**Surface energy and mean nearest-neighbour distance across films that contain indium**

The table holds calculated surface energy and mean nearest-neighbour distance for 10 films that contain indium. All runs used PET-OMat-S in UPET.

```
crystal,crystal structure,film,surface energy (J/m²),mean nearest-neighbour distance (Å)
InSb(110),zinc blende,13.8 Å,0.3,2.862
In2Au(111),antifluorite,3.8 Å,0.4,2.835
AlInAsP(11-20),R3m,12.2 Å,0.5,2.459
YInAg(110),I4mm,4.9 Å,0.7,2.979
AlInP2(11-20),R3m,6.0 Å,0.7,2.404
Y2ScInN4(100),I4/mmm,11.9 Å,0.8,2.287
Lu2InPd2(100),P4/mbm,7.6 Å,1.2,2.828
InPd3(100),I4/mmm,8.2 Å,1.3,2.771
Ga2InN3(100),Cmc2_1,5.0 Å,1.6,1.922
Sc3InN4(010),P2_1/m,8.1 Å,2.3,2.136
```

The surface energy and the mean nearest-neighbour distance tend to move in opposite directions in this table. I note an exception in Lu2InPd2(100) and AlInP2(11-20). The surface energy is 1.2 J/m² for Lu2InPd2(100) and 0.7 J/m² for AlInP2(11-20), and the mean nearest-neighbour distance is 2.828 Å and 2.404 Å, so the mean nearest-neighbour distance of Lu2InPd2(100) is larger. The tendency also fails for YInAg(110) and In2Au(111). I get 0.7 J/m² and 0.4 J/m² for the surface energy, so YInAg(110) has the higher surface energy, but I get 2.979 Å and 2.835 Å for the mean nearest-neighbour distance, so its mean nearest-neighbour distance is larger.